Mean nearest-neighbour distance and formation energy of crystals that contain sulfur

What follows are the calculated mean nearest-neighbour distance and formation energy of 14 crystals that contain sulfur. The method was r2SCAN+D4, and the program was VASP 6.6.1.

| crystal | structure | mean nearest-neighbour distance (Å) | formation energy (eV/atom) |
|---|---|---|---|
| CsKS | half-Heusler | 3.3884 | −1.22 |
| ZnCdSeS | R3m | 2.4051 | −0.84 |
| CdS | wurtzite | 2.5371 | −0.83 |
| Bi4SeS3Cl4 | Pm | 2.7345 | −0.83 |
| CdS | rock salt | 2.7186 | −0.77 |
| GaInS2 | P6_3mc | 2.4290 | −0.74 |
| GaIn3S4 | P3m1 | 2.4773 | −0.74 |
| CdS | NiAs type | 2.7331 | −0.72 |
| Ga4Se3S | P3m1 | 2.4201 | −0.71 |
| Mg2SbS2 | P6_3/mmc | 2.5533 | −0.68 |
| Ga2Se2S3 | C2/m | 2.3579 | −0.48 |
| Bi4Te4SeS | P2/m | 3.0340 | −0.35 |
| BiS2 | Pa-3 | 2.7907 | −0.09 |
| BiS2 | P6_3/mmc | 2.7979 | 0.00 |

The mean nearest-neighbour distance is largest for CsKS (3.3884 Å) and smallest for Ga2Se2S3 (2.3579 Å). In this table, the mean nearest-neighbour distance and the formation energy show no clear relation.